**Calculated volume per atom, minimum optical phonon frequency and Young's modulus for crystals of space group P-43m**

Here you find calculated volume per atom, minimum optical phonon frequency and Young's modulus for 10 crystals of space group P-43m. The method is PBEsol, and the program is GPAW.

```
crystal     volume per atom (Å³)  min. optical phonon at Γ (cm⁻¹)  Young's modulus (GPa)
CaLi3GaTe4                  29.2                             39.6                   35.5
Li3GaPbTe4                  30.5                             26.7                   23.2
NbCu3S4                     20.1                             90.1                   69.2
Ba4GeBr4                    45.8                             35.2                    6.9
Ga3AlAs4                    23.0                             70.1                  103.6
Ge5Sn3                      27.1                             50.3                   84.2
Ge3C5                       10.2                            222.0                  426.1
Rb4SnS4                     33.0                             34.2                   20.8
TaSi3Ge4                    22.6                             54.1                   62.2
Cd3HgSe4                    28.3                             28.2                   41.6
```

Crystals with a higher Young's modulus tend to have a smaller volume per atom. Compare Ga3AlAs4 (Young's modulus 103.6 GPa, volume per atom 23.0 Å³) with NbCu3S4 (Young's modulus 69.2 GPa, volume per atom 20.1 Å³). Ga3AlAs4 has the higher Young's modulus, yet the larger volume per atom. Ba4GeBr4 has the lowest Young's modulus of all entries. Ge3C5 has the highest Young's modulus.